This brief covers 17 crystals of two elements. For each, it gives volume per atom, Fermi velocity and density of states near the Fermi level. The values come from MS2 calculations run in VASP 6.6.1.

```
crystal             volume per atom (Å³)  mean Fermi velocity (×10⁵ m/s)  DOS within 0.2 eV of the Fermi level (states/eV per atom)
GePb (zinc blende)                31.633                            8.17                                                       0.17
LuH2 (fluorite)                   10.291                            7.40                                                       0.19
ZnPt (P4/mmm)                     13.880                           11.81                                                       0.22
NbGe2 (I4/mmm)                    15.854                            7.12                                                       0.30
ZrN (rock salt)                   11.974                           10.44                                                       0.32
TaIr3 (Cu3Au type)                14.574                            6.46                                                       0.32
PtTe2 (CdI2 type)                 23.952                            5.80                                                       0.40
ThN (rock salt)                   16.870                            7.49                                                       0.46
ThC (rock salt)                   18.735                            4.33                                                       0.47
BiSb (zinc blende)                43.137                            5.83                                                       0.51
AuPt (WC type)                    15.874                            7.24                                                       0.51
ThS (rock salt)                   22.838                            6.43                                                       0.60
WAs (I4_1md)                      15.861                            4.20                                                       0.62
MgHf (WC type)                    21.171                            3.77                                                       0.64
TaP (rock salt)                   15.884                            7.47                                                       0.65
TiAl (P4/mmm)                     16.018                            3.98                                                       0.81
TaRu3 (Cu3Au type)                14.423                            4.99                                                       1.08
```

The highest density of states near the Fermi level belongs to TaRu3, at 1.08 states/eV per atom. The lowest belongs to GePb, at 0.17 states/eV per atom. The density of states near the Fermi level and the Fermi velocity tend to move in opposite directions. Crystals with a higher density of states near the Fermi level mostly have a lower Fermi velocity. Compare TaP with PtTe2. The density of states near the Fermi level of TaP is higher, at 0.65 states/eV per atom against 0.40 states/eV per atom. The Fermi velocity of TaP is higher, at 7.47 ×10⁵ m/s against 5.80 ×10⁵ m/s. This breaks the trend. Split the table by whether the crystals contain tantalum. The 3 that do average 0.68 states/eV per atom in density of states near the Fermi level. The rest average 0.44 states/eV per atom. MgHf and TaP have nearly the same density of states near the Fermi level: 0.64 states/eV per atom and 0.65 states/eV per atom. Their Fermi velocities differ clearly: 3.77 ×10⁵ m/s and 7.47 ×10⁵ m/s.